The following table gives minimum direct gap, ionisation energy and mean nearest-neighbour distance for 10 films that contain tin. Each value is a calculated one. The method is PBEsol, and the program is VASP 6.6.1.

```
crystal          crystal structure                     film  minimum direct gap (eV)  ionisation energy (eV)  mean nearest-neighbour distance (Å)
Mg2Sn(111)            antifluorite                    7.8 Å                     1.15                     3.6                                 2.86
SnPb2TeSe2(100)               Immm                    4.3 Å                     0.60                     4.1                                 2.83
ZnSnSbAs(110)                    –   9 Å, As at the surface                     0.61                     4.8                                 2.56
GeSnTeS(11-20)                 R3m                    4.1 Å                     1.30                     4.8                                 2.56
MgZn2SnO4(010)                   –  11 Å, Sn at the surface                     2.35                     5.5                                 1.97
Sn2IF3(110)                   Cmcm                    4.1 Å                     2.92                     5.7                                 2.29
SnPbOF2(100)                  Pmmn                   11.9 Å                     2.49                     5.9                                 2.24
HfSnS4(100)                   P2_1                   18.6 Å                     0.62                     6.5                                 2.46
SnO2(110)                 I4_1/amd                    7.1 Å                     1.68                     6.8                                 2.01
TiSnO4(010)                   Cmmm                    6.7 Å                     2.34                     7.6                                 1.95
```

There is an inverse trend between the ionisation energy and the mean nearest-neighbour distance. Crystals with a higher ionisation energy mostly show a smaller mean nearest-neighbour distance. HfSnS4(100) and MgZn2SnO4(010) go against this trend. HfSnS4(100) has the higher ionisation energy of the two, 6.5 eV against 5.5 eV. Yet its mean nearest-neighbour distance is larger: 2.46 Å against 1.97 Å. The smallest mean nearest-neighbour distance belongs to TiSnO4(010) (1.95 Å). The largest belongs to Mg2Sn(111) (2.86 Å).